### Table: net spin moments per atom for crystals of four elements

Below are calculated net spin moments per atom for 11 crystals of four elements. The method throughout is LAK, and the code is VASP. Before these calculations, all structures had been relaxed with r2SCAN. The mean atomic mass column is taken from the formula, not from any of the runs.

| crystal | structure | net moment per atom (μB) | mean atomic mass (u) |
|---|---|---|---|
| Fe4Co2SiGe | P-4m2 | 1.54 | 55 |
| FeCoNi3Pd3 | P4mm | 1.11 | 76 |
| FeRuSb2O6 | Cm | 0.60 | 50 |
| Ti2FeRuO6 | Cm | 0.40 | 35 |
| Cs4CdNi3F12 | R-3m | 0.30 | 52 |
| HfTi2WO8 | Cmmm | 0.17 | 49 |
| TiRuPb4O8 | Cmmm | 0.14 | 79 |
| HfVW2O8 | P-4m2 | 0.14 | 60 |
| Ba2NbRuO6 | P4/mmm | 0.11 | 56 |
| La3TiAl2O9 | Cmmm | 0.07 | 44 |
| Al6CoPtIr4 | P4/mmm | 0.06 | 99 |

No crystal in the table has a net spin moment per atom above that of Fe4Co2SiGe (1.54 μB) or below that of Al6CoPtIr4 (0.06 μB). In this table, the mean atomic mass and the net spin moment per atom show no clear relation to each other.